**Elastic constant C13 and Poisson's ratio, computed for crystals that contain nitrogen**

The table lists elastic constant C13 and Poisson's ratio for 8 crystals that contain nitrogen. All values were calculated at the PET-OMat-S level with UPET.

| crystal | C13 (GPa) | Poisson's ratio |
|---|---|---|
| Nb2Ru3N5 (R-3m) | 240.5 | 0.392 |
| ZrWSiN (R3m) | 170.5 | 0.447 |
| HfCrN2 (P-3m1) | 159.4 | 0.267 |
| ZrCrN2 (P-3m1) | 149.5 | 0.264 |
| Sc5VN6 (P-3m1) | 88.6 | 0.188 |
| YInN2 (P3m1) | 86.1 | 0.343 |
| YAlN2 (R3m) | 83.8 | 0.349 |
| Li2GeN2 (I4/mmm) | 33.4 | 0.351 |

In this table, elastic constant C13 does not follow Poisson's ratio in any clear way. Poisson's ratio: maximum 0.447 for ZrWSiN, minimum 0.188 for Sc5VN6.